Crystals that contain oxygen: band gaps

Calculations with HSE06+D3(BJ) in the unnamed code gave the band gaps of the 10 crystals that contain oxygen in this table. Before these calculations, the crystal structures were relaxed with PBEsol. The mean atomic mass follows directly from the formula and is not a calculated value. Whether all these crystals can be made is not shown by such calculations, and some of them exist only on paper.

```
crystal           band gap (eV)  mean atomic mass (u)
ZnSiO3 (Cm)               2.833                  28.3
Ti2GeSnO8 (Pmmm)          3.055                  34.6
ZrHfSi2O8 (I-4)           6.162                  37.8
CaRuO3 (Pnma)             0.000                  37.8
Li2TaNbO6 (R3)            5.057                  38.4
MgZn3Cd2O6 (R3)           2.246                  45.1
LiTaO3 (R3c)              5.376                  47.2
ZrHfO4 (P-42_1m)          5.485                  55.6
Hf2WMoO10 (Pm)            1.642                  56.9
La2TaSbO8 (Cm)            4.860                  59.0
```

In this table, band gap and mean atomic mass show no clear relation. Of these, ZrHfSi2O8 has the largest band gap (6.162 eV) and CaRuO3 the smallest band gap (0.000 eV).